Substitution energy, change in volume per atom and distance to the site's neighbours of cadmium-doped crystals

The table below gives the substitution energy, change in volume per atom and distance to the site's neighbours of 8 cadmium-doped crystals, calculated with PET-OMat-S in UPET 0.3.1.

| crystal | crystal structure | defect | substitution energy (eV) | change in volume (%) | mean distance to neighbours (Å) |
|---|---|---|---|---|---|
| CuAg | R-3m | Cd-doped, cell of 32 atoms | -0.34 | 1.81 | 2.867 |
| ScAlN2 | Cm | Cd-doped, +1.5% biaxial strain in the (10-10) plane, cell of 36 atoms | 3.96 | 1.65 | 2.289 |
| Ti2Zn | I4/mmm | Cd-doped, cell of 27 atoms | 0.60 | 1.60 | 2.895 |
| GaAs | zinc blende | Cd-doped, cell of 32 atoms | 0.78 | 1.16 | 2.619 |
| TaC | rock salt | Cd-doped, cell of 54 atoms | 5.16 | 0.91 | 2.338 |
| Cu3Ag3Au2 | P4mm | Cd-doped, cell of 32 atoms | 0.27 | 0.55 | 2.807 |
| InHgAsSe | R3m | Cd-doped, cell of 28 atoms | 0.59 | -0.21 | 2.668 |
| InTl | R-3m | Cd-doped, cell of 32 atoms | 0.01 | -0.44 | 3.391 |

At 5.16 eV, the substitution energy of Cd-doped TaC is the highest in the set. At the other end is Cd-doped CuAg, with -0.34 eV. On the whole, the distance to the site's neighbours and the substitution energy move in opposite directions: a larger distance to the site's neighbours mostly goes with a lower substitution energy. The trend does not hold for Cd-doped Ti2Zn and Cd-doped Cu3Ag3Au2. Although Cd-doped Ti2Zn has a larger distance to the site's neighbours (2.895 Å versus 2.807 Å), its substitution energy is higher, at 0.60 eV compared with 0.27 eV.